10 crystals of space group P-4m2 with their band gap and mean nearest-neighbour distance, calculated with r2SCAN in the unnamed code. Mean atomic mass follows from the formula, not from the calculations.

```
crystal	band gap (eV)	mean nearest-neighbour distance (Å)	mean atomic mass (u)
HfSn3O8	2.08	2.026	55.22
Si2GeSn	0.41	2.475	61.88
ZnCdSe2	1.30	2.515	83.93
MgMnSe2	2.91	2.546	59.30
TaPt2Mo5	0.00	2.559	131.36
Nb6CoRh	0.00	2.618	89.91
Cd2TeSe	0.92	2.717	107.85
Hg2TeSe	0.00	2.736	151.94
Ta2AgSb3	0.00	2.849	139.17
Tl6BiSb5	0.00	2.910	170.34
```

On the whole, the larger the band gap, the lower the mean atomic mass. For ZnCdSe2 the band gap is larger than for Si2GeSn (1.30 eV, 0.41 eV), but the mean atomic mass is higher (83.93 u, 61.88 u).